## Tellurium-doped crystals that contain sulfur compared by substitution energy, change in volume per atom and distance to the site's neighbours

The following table gives calculated substitution energy, change in volume per atom and distance to the site's neighbours for 9 tellurium-doped crystals that contain sulfur. The calculations used PET-OMat-S and were carried out in UPET 0.3.1.

```
crystal    crystal structure                      defect  substitution energy (eV)  change in volume (%)  mean distance to neighbours (Å)
PbS                rock salt  Te-doped, cell of 32 atoms                      0.66                 2.054                             3.14
CdCu2GeS4             Pmn2_1  Te-doped, cell of 32 atoms                      0.85                 2.430                             2.62
CdHg2Se2S             Cmc2_1  Te-doped, cell of 36 atoms                      0.28                 1.868                             2.82
BeCd3S4                P-43m  Te-doped, cell of 32 atoms                      0.88                 2.388                             2.48
MgCd5S6                 P3m1  Te-doped, cell of 36 atoms                      0.65                 1.891                             2.80
Mg3SeS2                 P3m1  Te-doped, cell of 24 atoms                      1.32                 3.455                             2.73
MgCdS2                  P3m1  Te-doped, cell of 36 atoms                      1.09                 2.122                             2.76
Bi4SeS                 P-3m1  Te-doped, cell of 36 atoms                      0.20                 0.958                             3.14
PdS2                    Pa-3  Te-doped, cell of 24 atoms                      0.26                 2.862                             2.42
```

The change in volume per atom spans a range from 0.958 % for Te-doped Bi4SeS up to 3.455 % for Te-doped Mg3SeS2. Sorting by change in volume per atom and by distance to the site's neighbours gives broadly opposite orders, since crystals with a larger change in volume per atom tend to have a smaller distance to the site's neighbours. Te-doped Mg3SeS2 and Te-doped BeCd3S4 go against this tendency. The change in volume per atom of Te-doped Mg3SeS2 (3.455 %) is larger than that of Te-doped BeCd3S4 (2.388 %), yet its distance to the site's neighbours (2.73 Å) is larger than the distance to the site's neighbours of Te-doped BeCd3S4 (2.48 Å).

The defects are neutral, and their energies are for atoms exchanged with the pure elements.